**Lattice parameter c and Fermi velocity across crystals of space group R-3m that contain thallium**

This table gives calculated lattice parameter c and Fermi velocity for 9 crystals of space group R-3m that contain thallium. The calculations used PBEsol and were run in VASP 6.6.1.

| crystal | c (Å) | mean Fermi velocity (×10⁵ m/s) |
|---|---|---|
| NdTlTe2 | 23.796 | 0.846 |
| ErTlSe2 | 22.336 | 0.907 |
| TlAgO2 | 19.061 | 2.327 |
| TlAuO2 | 17.410 | 3.445 |
| TlAgSe2 | 19.399 | 5.677 |
| CsTlH2 | 17.498 | 6.087 |
| Tl2CS | 18.971 | 6.328 |
| TlBi | 17.311 | 9.690 |
| InTl | 16.496 | 11.993 |

As a rule, a higher Fermi velocity comes with a smaller lattice parameter c here, with some exceptions. Tl2CS and TlAuO2 are an exception. Tl2CS has a higher Fermi velocity than TlAuO2 (6.328 ×10⁵ m/s and 3.445 ×10⁵ m/s), but a larger lattice parameter c (18.971 Å and 17.410 Å). The highest Fermi velocity belongs to InTl (11.993 ×10⁵ m/s), the lowest Fermi velocity to NdTlTe2 (0.846 ×10⁵ m/s).